**Computed formation energy and volume per atom of selected crystals of space group P3m1 that contain sulfur**

For 8 crystals of space group P3m1 that contain sulfur, the formation energy and volume per atom were calculated in CP2K with LDA. The results are tabulated here. Mean atomic mass: from the formula, not computed.

```
crystal         mean atomic mass (u)  formation energy (eV/atom)  volume per atom (Å³)
HgPbTeS                       141.86                      −0.250                31.567
ZnHgSeS                        94.25                      −0.491                23.182
Mg2Zn2TeS3                     50.39                      −0.931                22.620
GeSeS                          61.22                      −0.242                20.060
Zn5CdS6                        52.64                      −0.877                19.569
Hg2SeS                        128.05                      −0.227                26.425
Al4In4Te2Se3S3                 72.22                      −0.562                26.100
Ge4TeSe3S4                     65.27                      −0.216                20.526
```

In most cases, the volume per atom is larger where the mean atomic mass is higher. GeSeS runs against this: its mean atomic mass is higher than that of Mg2Zn2TeS3 (61.22 u against 50.39 u), yet its volume per atom is smaller (20.060 Å³ against 22.620 Å³). For HgPbTeS the volume per atom is 31.567 Å³, the largest volume per atom listed. For Zn5CdS6 it is 19.569 Å³, the smallest volume per atom listed.